### Calculated minimum direct gap and lattice parameter a of crystals of space group P2 that contain oxygen

The following table holds the minimum direct gap and lattice parameter a of 9 crystals of space group P2 that contain oxygen. All values come from calculations with r2SCAN in VASP 6.6.1.

| crystal | minimum direct gap (eV) | a (Å) |
|---|---|---|
| HfSiGeO6 | 5.2 | 5.313 |
| HfSi2SnO8 | 4.3 | 5.248 |
| LaLuTa2O8 | 4.7 | 5.167 |
| YTaNbInO8 | 4.0 | 5.003 |
| YTaNbAlO8 | 4.0 | 4.802 |
| HfSn3O8 | 3.1 | 4.794 |
| HfTi3O8 | 3.2 | 4.640 |
| WSiGeO6 | 1.5 | 4.602 |
| Ge3SnO8 | 2.4 | 4.438 |

Sorting by lattice parameter a, we find that the minimum direct gap mostly rises along with it. HfSi2SnO8 departs from this tendency. Its lattice parameter a is larger than that of LaLuTa2O8 (5.248 Å against 5.167 Å), but its minimum direct gap is smaller (4.3 eV against 4.7 eV). Among the crystals, HfSiGeO6 reaches the largest lattice parameter a with 5.313 Å, while Ge3SnO8 shows the smallest lattice parameter a with 4.438 Å.